**Transverse speed of sound and static permittivity of crystals of space group Pmm2**

This table gives calculated transverse speed of sound and static permittivity of 15 crystals of space group Pmm2. The calculations were done with PBE in VASP.

<table>
<tr><th>crystal</th><th>transverse speed of sound (km/s)</th><th>static relative permittivity</th></tr>
<tr><td>CsRbNa4B2O6</td><td>2.443</td><td>7.8</td></tr>
<tr><td>CaCdSeS</td><td>1.541</td><td>8.4</td></tr>
<tr><td>CaMgAsI</td><td>1.240</td><td>9.7</td></tr>
<tr><td>MgZn3Se4</td><td>2.276</td><td>9.8</td></tr>
<tr><td>Zn2Be2TeSe3</td><td>2.657</td><td>9.8</td></tr>
<tr><td>CaCdAsBr</td><td>1.251</td><td>9.9</td></tr>
<tr><td>Al5GaAs3P3</td><td>3.665</td><td>11.5</td></tr>
<tr><td>SrTi2PbO6</td><td>2.571</td><td>25.6</td></tr>
<tr><td>Cs2TaNbO6</td><td>2.289</td><td>27.8</td></tr>
<tr><td>Li2TaNbO6</td><td>3.541</td><td>35.3</td></tr>
<tr><td>BaCaHf2O6</td><td>3.216</td><td>39.5</td></tr>
<tr><td>BaSrTiSnO6</td><td>3.690</td><td>39.9</td></tr>
<tr><td>BaCaZr2O6</td><td>3.435</td><td>40.7</td></tr>
<tr><td>Ca2ScTaO6</td><td>3.128</td><td>64.1</td></tr>
<tr><td>YScIn2N4</td><td>3.675</td><td>66.5</td></tr>
</table>

BaSrTiSnO6 has the highest transverse speed of sound in the table (3.690 km/s), and CaMgAsI has the lowest transverse speed of sound (1.240 km/s). A higher transverse speed of sound tends to come with a higher static permittivity.

CsRbNa4B2O6 and CaCdAsBr go against this. CsRbNa4B2O6 has the higher transverse speed of sound (2.443 km/s against 1.251 km/s), yet its static permittivity, 7.8, is lower than that of CaCdAsBr, 9.9. The 3 crystals that contain barium have a mean transverse speed of sound of 3.447 km/s, the others one of 2.523 km/s. Al5GaAs3P3 and BaSrTiSnO6 have nearly the same transverse speed of sound (3.665 km/s and 3.690 km/s) but clearly different static permittivities (11.5 and 39.9).

The calculations say nothing about whether all of these crystals can be prepared. A number of them are purely hypothetical so far.